Let's look at 7 vanadium-doped crystals that contain oxygen. We use the unnamed code with HSE06 to calculate their distance to the site's neighbours, maximum gap near the Fermi level and substitution energy, and the table sums them up.

```
crystal,crystal structure,defect,mean distance to neighbours (Å),max. gap near the Fermi level (eV),substitution energy (eV)
MgMoO4,C2/m,"V-doped, cell of 24 atoms",1.704,3.2,0.9
GeO2,P3_121,"V-doped, cell of 27 atoms",1.772,2.9,-2.3
NbBr2O,–,"V-doped, sheet, cell of 32 atoms",1.848,2.0,0.8
CaTa4O11,P6_322,"V-doped, cell of 32 atoms",1.917,3.7,2.9
Ta2O5,Cmmm,"V-doped, cell of 28 atoms",1.918,3.3,2.6
Nb2O5,C2/c,"V-doped, cell of 28 atoms",1.921,3.8,1.8
Ca2SnO4,Pbam,"V-doped, cell of 28 atoms",1.992,3.7,-2.6
```

The distance to the site's neighbours runs from 1.704 Å for V-doped MgMoO4 up to 1.992 Å for V-doped Ca2SnO4. The table shows a clear tendency. Crystals whose distance to the site's neighbours is larger mostly have a maximum gap near the Fermi level that is larger too. Not every pair follows it. V-doped NbBr2O has a distance to the site's neighbours of 1.848 Å and V-doped MgMoO4 one of 1.704 Å, but the maximum gap near the Fermi level of V-doped NbBr2O is 2.0 eV, which is smaller than the 3.2 eV of V-doped MgMoO4.

We treat all defects as neutral, and we take their energies for atoms exchanged with the pure elements.